The table below lists the electron affinity, minimum direct gap and ionisation energy of 8 films with (0001) faces, all calculated with HSE06@PBE in GPAW. The atomic positions and cell shapes come from an earlier relaxation with r2SCAN.

| crystal | crystal structure | film | electron affinity (eV) | minimum direct gap (eV) | ionisation energy (eV) |
|---|---|---|---|---|---|
| Si2Ge2Br(0001) | – | 13 Å, H-capped, Br at the surface | 4.6 | 1.3 | 5.715 |
| SnO2(0001) | P3_221 | 14.6 Å | 5.5 | 3.3 | 8.718 |
| SiGe(0001) | P-6m2 | 6.5 Å, H-capped | 3.2 | 1.9 | 4.898 |
| LuOF(0001) | R-3m | 18.6 Å | 1.7 | 6.6 | 7.859 |
| BeF2(0001) | P3_121 | 8.7 Å | 2.1 | 9.5 | 11.547 |
| MgSiO3(0001) | R-3 | 13.7 Å | 0.9 | 5.5 | 6.287 |
| C(0001) | P6_3/mmc | 12.5 Å, H-capped | 0.7 | 3.0 | 3.702 |
| LaCl3(0001) | P6_3/m | 6.6 Å | 1.4 | 6.5 | 7.819 |

The minimum direct gap generally follows the ionisation energy. Crystals with a higher ionisation energy mostly show a larger minimum direct gap, even if not all of them do. Si2Ge2Br(0001) and C(0001) go against this trend. Si2Ge2Br(0001) has the higher ionisation energy (5.715 eV against 3.702 eV), yet its minimum direct gap is smaller, at 1.3 eV against 3.0 eV. Of all the crystals here, BeF2(0001) has the largest minimum direct gap (9.5 eV) and Si2Ge2Br(0001) the smallest (1.3 eV).